Calculated lattice parameter b and lattice parameter a for 9 crystals of space group Fmm2 (Stillinger-Weber, LAMMPS 22 Jul 2025).

| crystal | b (Å) | a (Å) |
|---|---|---|
| Zn3CdSe2S2 | 7.96 | 7.9799 |
| Zn2Cd2SeS3 | 8.08 | 8.0693 |
| Zn4Cd4TeSeS6 | 8.16 | 8.1184 |
| Zn2Cd2Se3S | 8.23 | 8.2111 |
| Zn2Cd2TeSeS2 | 8.31 | 8.2534 |
| ZnCd3Se2S2 | 8.26 | 8.2548 |
| Zn2Cd2TeSe3 | 8.46 | 8.4308 |
| Zn3CdTe2Se2 | 8.44 | 8.4328 |
| Zn2Cd2Te3Se | 8.77 | 8.7177 |

Of all entries, Zn2Cd2Te3Se shows the largest lattice parameter a (8.7177 Å) and Zn3CdSe2S2 the smallest (7.9799 Å). Most crystals with a larger lattice parameter a have a larger lattice parameter b too, but the trend is not strict. The trend fails for ZnCd3Se2S2 and Zn2Cd2TeSeS2. Although the lattice parameter a of ZnCd3Se2S2 is larger (8.2548 Å, against 8.2534 Å), its lattice parameter b is smaller, at 8.26 Å against 8.31 Å. Taking only the 6 crystals that contain sulfur gives a mean lattice parameter a of 8.1478 Å. All other entries give 8.5271 Å. Bear in mind that some of these crystals exist only on paper. Calculations like these do not show whether they can be made.